For 12 crystals of space group P3m1, the volume per atom, density and band gap were calculated with PBEsol in VASP. The results follow. The column of mean atomic mass derives from composition alone.

```
crystal    volume per atom (Å³)  mean atomic mass (u)  density (g/cm³)  band gap (eV)
ScAl7N8                    10.9                 21.62            3.299            4.0
GaIn3N4                    14.4                 58.78            6.755            0.0
Al7GaN8                    10.6                 23.17            3.639            3.8
MgSe                       26.2                 51.64            3.278            2.5
Ga2AsN                     16.7                 57.09            5.680            0.0
AlGa7N8                    11.2                 39.19            5.790            2.1
Ta2N                       13.2                125.30           15.766            0.0
GaP                        20.1                 50.35            4.156            1.4
GaInN2                     13.4                 53.14            6.590            0.3
ScAl15N16                  10.7                 21.06            3.277            4.0
GaAlN2                     10.9                 31.18            4.746            2.7
ZnCd7S8                    24.1                 69.30            4.769            1.1
```

Crystals with a higher mean atomic mass tend to have a larger volume per atom as well. Ta2N and MgSe depart from this. Ta2N has the higher mean atomic mass (125.30 u against 51.64 u), yet its volume per atom is smaller (13.2 Å³ against 26.2 Å³). The largest volume per atom in the table belongs to MgSe (26.2 Å³), the smallest to Al7GaN8 (10.6 Å³).